This table collects 12 crystals of four elements together with their basal-plane phonon-limited resistivity at 300 K, electron–phonon coupling constant, elastic constant C11 and maximum zone-centre phonon frequency without LO shift. The values come from calculations with PBEsol, run in the unnamed code.

```
crystal,basal-plane phonon-limited resistivity at 300 K (μΩ cm),electron–phonon coupling λ,C11 (GPa),"max. phonon at Γ, no LO shift (cm⁻¹)"
InCuAuSb (P3m1),8.55,0.360,126.3,208
BaAuSi2Ge (I4mm),12.45,0.376,127.5,293
TaAl5CuW (P4/mmm),61.44,0.371,236.2,378
AlCuAgIr (P3m1),11.10,0.333,284.6,379
ZrHf3Al2C2 (P3m1),11.79,0.217,296.2,607
HfPdRuSi2 (I-4m2),28.74,0.440,296.5,558
VWPC (R3m),34.94,0.630,395.3,704
TiAlMo2C2 (P6_3/mmc),35.90,0.459,410.5,726
Zr2TaNbN4 (P-6m2),31.86,0.430,552.0,661
Nb4VC2N3 (P-6m2),25.56,0.403,552.7,681
TaNb4C2N3 (P-6m2),19.83,0.358,568.5,698
Nb4WC2N3 (P-6m2),19.84,0.261,577.0,725
```

Crystals with a higher elastic constant C11 mostly have a higher maximum zone-centre phonon frequency without LO shift as well. The trend is not followed by TaNb4C2N3 and TiAlMo2C2. The elastic constant C11 of TaNb4C2N3 is higher (568.5 GPa, against 410.5 GPa for TiAlMo2C2), while the maximum zone-centre phonon frequency without LO shift of TaNb4C2N3, at 698 cm⁻¹, is lower than the 726 cm⁻¹ of TiAlMo2C2. A further exception shows up when we compare Zr2TaNbN4 with VWPC. Even though Zr2TaNbN4 has the higher elastic constant C11 of the two (552.0 GPa versus 395.3 GPa), the maximum zone-centre phonon frequency without LO shift of Zr2TaNbN4 is lower, with 661 cm⁻¹ while VWPC reaches 704 cm⁻¹. Of all the crystals in the table, Nb4WC2N3 has the highest elastic constant C11, 577.0 GPa, and InCuAuSb has the lowest, 126.3 GPa.